The table below lists the density of states near the Fermi level and maximum shift of a host atom of 11 point defects in crystals that contain platinum, all calculated with PBE in VASP.

| crystal | crystal structure | defect | DOS within 0.4 eV of the Fermi level (states/eV per atom) | max. shift of a host atom (Å) |
|---|---|---|---|---|
| MnPt3 | Cu3Au type | Mn vacancy, cell of 31 atoms | 0.886 | 0.03 |
| NiPtSi | I-4m2 | Ni-on-Si antisite, cell of 24 atoms | 0.547 | 0.04 |
| Ni3Pt | Cu3Au type | C interstitial, cell of 33 atoms | 1.472 | 0.06 |
| Ti3Pt | Pm-3n | H interstitial, cell of 33 atoms | 1.115 | 0.06 |
| Ti4Al7Pt | Pmmm | Al vacancy (site 3 of 5), cell of 23 atoms | 0.664 | 0.08 |
| MgPtO2 | R-3m | Pt vacancy, cell of 27 atoms | 0.813 | 0.13 |
| Al3CuPt | P3m1 | Al-on-Pt antisite, cell of 30 atoms | 0.270 | 0.21 |
| PtIrSi2 | P2_1/m | Si-on-Ir antisite, cell of 32 atoms | 0.188 | 0.21 |
| BaPtP | P2_13 | Pt-on-P antisite, cell of 24 atoms | 0.390 | 0.32 |
| PtOsO4 | Cmmm | O interstitial, cell of 25 atoms | 0.504 | 0.59 |
| Na4PtRuSb4 | C2/m | Pt-on-Na antisite (15-fold site), cell of 30 atoms | 0.486 | 0.98 |

There is a general tendency in the table for the maximum shift of a host atom to decrease as the density of states near the Fermi level increases. Contrary to this tendency, the Pt-on-Na antisite in Na4PtRuSb4 has a higher density of states near the Fermi level than the Si-on-Ir antisite in PtIrSi2 (0.486 states/eV per atom against 0.188 states/eV per atom), while its maximum shift of a host atom is larger (0.98 Å against 0.21 Å).